For 12 films that contain strontium, minimum direct gap and mean nearest-neighbour distance were computed with PBEsol, using the unnamed code, and are collected below.

| crystal | crystal structure | film | minimum direct gap (eV) | mean nearest-neighbour distance (Å) |
|---|---|---|---|---|
| SrCu2S2(101) | I4/mmm | 10.7 Å | 0.7 | 2.4249 |
| SrPbF4(110) | – | 8 Å, Pb at the surface | 5.2 | 2.3962 |
| SrBiClO2(100) | Cmcm | 5.7 Å | 2.3 | 2.3592 |
| SrF2(110) | fluorite | 4.1 Å | 6.0 | 2.3533 |
| SrBi2O6(11-20) | P-31m | 5.6 Å | 1.0 | 2.0794 |
| Sr2HfSiO6(110) | Fm-3m | 10.9 Å | 1.4 | 1.9634 |
| SrTiO3(100) | I4/mcm | 5.5 Å | 3.2 | 1.9539 |
| RbSrCO3F(11-20) | – | 8 Å, O at the surface | 3.6 | 1.8361 |
| KSrCO3F(11-20) | P-6m2 | 13.1 Å | 3.7 | 1.8201 |
| SrO2(100) | – | 10 Å, O at the surface | 2.5 | 1.8059 |
| SrB2C2(100) | I4/mcm | 10.8 Å | 1.5 | 1.7388 |
| SrN6(010) | Fddd | 11.5 Å | 3.6 | 1.3804 |

The largest minimum direct gap in the table belongs to SrF2(110) (6.0 eV), the smallest minimum direct gap to SrCu2S2(101) (0.7 eV). Across these crystals, minimum direct gap and mean nearest-neighbour distance do not follow each other in any evident way.